# Computed defect formation energy and maximum shift of a host atom of oxygen interstitials

The table below lists the defect formation energy and maximum shift of a host atom of 12 oxygen interstitials. I calculated all values with MACE-MPA-0 in MACE 0.3.16.

| crystal | crystal structure | defect | defect formation energy (eV) | max. shift of a host atom (Å) |
|---|---|---|---|---|
| CdAs2O6 | P-31m | O interstitial, cell of 28 atoms | 2.33 | 0.8 |
| SnO2 | P4_2/mnm | O interstitial, cell of 25 atoms | 2.33 | 0.7 |
| YNbGe2O8 | I-4 | O interstitial, cell of 25 atoms | 1.76 | 0.6 |
| ZrHf2TiO8 | Pm | O interstitial, cell of 25 atoms | 1.70 | 0.5 |
| Pt6RhIr | P-6m2 | O interstitial, cell of 25 atoms | 1.12 | 0.3 |
| MgGeN2 | P3m1 | O interstitial, +1.6% biaxial strain in the (0001) plane, cell of 37 atoms | −0.02 | 0.6 |
| Ge | I4_1/amd | O interstitial, +0.5% biaxial strain in the (001) plane, cell of 33 atoms | −1.26 | 0.4 |
| Si3Ge5 | P3m1 | O interstitial, cell of 49 atoms | −2.09 | 0.6 |
| MgB2 | P6/mmm | O interstitial, cell of 25 atoms | −2.39 | 0.2 |
| Ca2AuN | P2_1/m | O interstitial, cell of 33 atoms | −2.90 | 0.4 |
| Y2ZnPt | P4/mmm | O interstitial, cell of 33 atoms | −4.31 | 0.4 |
| Sr | bcc | O interstitial, cell of 33 atoms | −5.35 | 0.4 |

The 4 crystals that contain oxygen have a mean defect formation energy of 2.03 eV, the others one of −2.15 eV. On the whole, the defect formation energy is higher where the maximum shift of a host atom is larger, though not in every case. Compare the O interstitial in Si3Ge5 with the O interstitial in Pt6RhIr. Although the O interstitial in Si3Ge5 has the larger maximum shift of a host atom, 0.6 Å against 0.3 Å, its defect formation energy of −2.09 eV is lower than that of the O interstitial in Pt6RhIr, 1.12 eV. Another case I want to point out involves the O interstitial in Sr and the O interstitial in MgB2. I obtain a maximum shift of a host atom of 0.4 Å for the O interstitial in Sr and 0.2 Å for the O interstitial in MgB2, so the O interstitial in Sr has the larger maximum shift of a host atom. The defect formation energy of the O interstitial in Sr, however, is lower, with −5.35 eV for the O interstitial in Sr against −2.39 eV for the O interstitial in MgB2. Each defect is neutral, and its energy is taken relative to the pure elements with which atoms are exchanged.